Each row of the table is one of 9 films with (101) faces, and the columns give the mean nearest-neighbour distance and surface energy. These numbers were not measured but calculated, with PBEsol in GPAW 26.7.0.

| crystal | crystal structure | film | mean nearest-neighbour distance (Å) | surface energy (J/m²) |
|---|---|---|---|---|
| BaSrCl4(101) | P4/mmm | 4.1 Å | 3.0351 | 0.21 |
| NaGaTe2(101) | I4/mcm | 10.4 Å | 2.7441 | 0.40 |
| RhPb2(101) | I4/mcm | 11.0 Å | 2.7810 | 0.74 |
| CsFe2As2(101) | I4/mmm | 7.2 Å | 2.5509 | 0.89 |
| HfTaO4(101) | P4/mmm | 5.8 Å | 2.1055 | 1.07 |
| NiRuSi4(101) | P4/mmm | 6.3 Å | 2.3123 | 1.28 |
| Zr2Ni(101) | I4/mcm | 4.0 Å | 2.4908 | 1.93 |
| LaMn2Si2(101) | I4/mmm | 3.7 Å | 2.4749 | 2.03 |
| SiO2(101) | rutile | 6.8 Å | 1.6650 | 2.11 |

The crystal with the largest mean nearest-neighbour distance is BaSrCl4(101) (3.0351 Å), and the one with the smallest mean nearest-neighbour distance is SiO2(101) (1.6650 Å). There is a tendency in the table: where the surface energy is higher, the mean nearest-neighbour distance is usually smaller. It is a tendency, not a strict law, so some crystals may not follow it. Zr2Ni(101) does not follow this pattern. Its surface energy of 1.93 J/m² is higher than the 1.07 J/m² of HfTaO4(101), yet its mean nearest-neighbour distance, 2.4908 Å, is larger than that of HfTaO4(101) (2.1055 Å).